Point defects in crystals that contain tin: maximum shift of a host atom and maximum gap near the Fermi level

The table lists the maximum shift of a host atom and maximum gap near the Fermi level of 18 point defects in crystals that contain tin, calculated with PBEsol in the unnamed plane-wave code.

| crystal | crystal structure | defect | max. shift of a host atom (Å) | max. gap near the Fermi level (eV) |
|---|---|---|---|---|
| Ca3SnO | Pm-3m | Sn vacancy, cell of 34 atoms | 0.065 | 0.42 |
| SnS2 | – | S-on-Sn antisite, sheet, cell of 36 atoms | 0.131 | 1.43 |
| Ba2TiSnO6 | Amm2 | Sn-on-Ti antisite, cell of 40 atoms | 0.132 | 2.35 |
| GeSnBi4Te4Se4 | – | Sn-on-Bi antisite (site 2 of 4), sheet, cell of 28 atoms | 0.153 | 0.21 |
| Na6WSnO8 | P2 | Na vacancy (site 2 of 6), cell of 31 atoms | 0.155 | 2.87 |
| GeSnSeS | R3m | Sn vacancy, cell of 27 atoms | 0.180 | 0.21 |
| SnSiO4 | Cmmm | Si-on-Sn antisite, −1% biaxial strain in the (001) plane, cell of 24 atoms | 0.219 | 2.11 |
| Si5SnC6 | P3m1 | Si-on-Sn antisite, cell of 48 atoms | 0.237 | 1.12 |
| SiGeSnN4 | Cm | Ge vacancy (6-fold site), cell of 27 atoms | 0.246 | 0.99 |
| MgZnSn2O6 | R3 | O vacancy (site 1 of 2), cell of 39 atoms | 0.255 | 1.57 |
| Al4SnO8 | C2/m | Al vacancy (4-fold site), cell of 25 atoms | 0.269 | 3.26 |
| Ge3SnTe2Se2 | P1 | Ge vacancy (site 3 of 3), cell of 31 atoms | 0.283 | 0.34 |
| Si3SnO8 | Immm | O vacancy (site 2 of 3), cell of 47 atoms | 0.302 | 2.41 |
| Si2Ge3SnN8 | R3m | N vacancy (next to 3 Ge and 1 Sn), cell of 27 atoms | 0.395 | 1.42 |
| Si2GeSnO8 | Imm2 | O vacancy (site 3 of 4), cell of 35 atoms | 0.469 | 2.02 |
| ZrTiSnSe6 | – | Se vacancy (next to 2 Ti and 1 Zr), sheet, cell of 26 atoms | 0.590 | 0.26 |
| Hf2GeSnO8 | Immm | O vacancy (next to 1 Ge, 1 Hf and 1 Sn), cell of 35 atoms | 0.608 | 1.16 |
| Ga4SiSnO10 | Amm2 | O vacancy (site 4 of 6), cell of 47 atoms | 0.643 | 1.57 |

With 0.643 Å, the maximum shift of a host atom of the O vacancy in Ga4SiSnO10 is the largest in the set. With 0.065 Å, that of the Sn vacancy in Ca3SnO is the smallest. Within this table, the maximum shift of a host atom cannot be inferred from the maximum gap near the Fermi level. The two show no clear trend. The S-on-Sn antisite in SnS2 and the N vacancy in Si2Ge3SnN8 have nearly the same maximum gap near the Fermi level (1.43 eV and 1.42 eV) but clearly different values of maximum shift of a host atom (0.131 Å and 0.395 Å).